For 6 crystals of space group C2/c, the table gives the maximum zone-centre phonon frequency without LO shift, minimum optical phonon frequency and band gap as calculated with LDA in VASP. Only the formula is needed for the mean atomic mass, so it does not depend on the calculations.

```
crystal    max. phonon at Γ, no LO shift (cm⁻¹)  min. optical phonon at Γ (cm⁻¹)  band gap (eV)  mean atomic mass (u)
CaMgSi2O6                                  1063                            118.6            5.2                 21.65
CaZnSi2O6                                  1043                            111.4            4.2                 25.76
CaCdSi2O6                                  1057                             74.4            3.6                 30.47
NiAs2                                       332                             31.3            0.2                 69.51
PdAs2                                       276                             67.4            0.3                 85.42
PtAs2                                       295                             61.6            0.3                114.97
```

CaMgSi2O6 has the largest band gap in the table, 5.2 eV, and NiAs2 the smallest, 0.2 eV. A higher minimum optical phonon frequency mostly goes with a larger band gap in this table. Splitting the table, the 3 crystals that contain calcium give a mean band gap of 4.3 eV and the remaining ones 0.3 eV.